Density of states near the Fermi level, Fermi velocity and Young's modulus for a set of crystals of three elements

Here we compare 14 crystals of three elements. For each one the table gives the density of states near the Fermi level, Fermi velocity and Young's modulus. The values come from r2SCAN calculations in GPAW.

```
crystal,DOS within 0.2 eV of the Fermi level (states/eV per atom),mean Fermi velocity (×10⁵ m/s),Young's modulus (GPa)
MnGaCo2 (Heusler),0.7,2.263,259.6
LiCrRu2 (Heusler),0.8,3.706,220.7
LiRu2W (Heusler),0.7,4.225,244.4
LiNi2Ge (Heusler),0.6,4.832,121.4
AlGaCo (half-Heusler),0.6,5.755,133.3
Li2CuSn (F-43m),0.3,10.224,91.6
Li2CuPb (F-43m),0.3,10.288,73.4
Li2AgPb (F-43m),0.3,10.403,51.5
Li2CdPb (Heusler),0.3,10.451,44.8
Li2InAg (F-43m),0.3,10.850,56.1
Li2AgSn (Heusler),0.3,10.942,46.4
LiGa2Au (Heusler),0.2,11.245,38.4
LiAg2Sn (Heusler),0.2,12.285,54.1
AlGaCu (half-Heusler),0.3,12.456,132.9
```

The table shows a trend. The Young's modulus is usually higher in crystals whose density of states near the Fermi level is higher. An exception is Li2CdPb against LiAg2Sn. Its density of states near the Fermi level is higher (0.3 states/eV per atom against 0.2 states/eV per atom), yet its Young's modulus is lower (44.8 GPa against 54.1 GPa). The Young's modulus of MnGaCo2 is 259.6 GPa. This is the highest value here. The lowest value belongs to LiGa2Au, at 38.4 GPa. Group the crystals. Those that contain silver (4 of them) average 52.0 GPa in Young's modulus. The remaining ones average 136.1 GPa.